Below are calculated values of the lattice parameter b and shear modulus for 10 crystals of space group P2/m that contain nitrogen. The method is MACE-MPA-0, and the program is MACE.

\begin{tabular}{lrr}
\hline
crystal & b (Å) & shear modulus (GPa) \\
\hline
TiMo3N4 & 2.8537 & 169.5 \\
HfMo3N4 & 2.9236 & 160.7 \\
ZrMo3N4 & 2.9252 & 152.7 \\
Sc5Al3N8 & 3.0915 & 137.5 \\
LuSc2InN4 & 3.2714 & 136.5 \\
ZrNb2MoN4 & 2.9906 & 134.2 \\
Hf2TiVN4 & 3.1231 & 120.8 \\
Hf6NbVN8 & 3.1764 & 118.7 \\
YScAlN3 & 3.2251 & 109.8 \\
YScInN3 & 3.3613 & 99.7 \\
\hline
\end{tabular}

The table shows an inverse link. A larger lattice parameter b mostly comes with a lower shear modulus. The tendency fails for LuSc2InN4 and Hf2TiVN4. Of the two, LuSc2InN4 has the larger lattice parameter b, with 3.2714 Å against 3.1231 Å. But the shear modulus of LuSc2InN4 is higher: 136.5 GPa against 120.8 GPa. Of all crystals in the table, YScInN3 has the largest lattice parameter b, at 3.3613 Å. The smallest lattice parameter b belongs to TiMo3N4, at 2.8537 Å.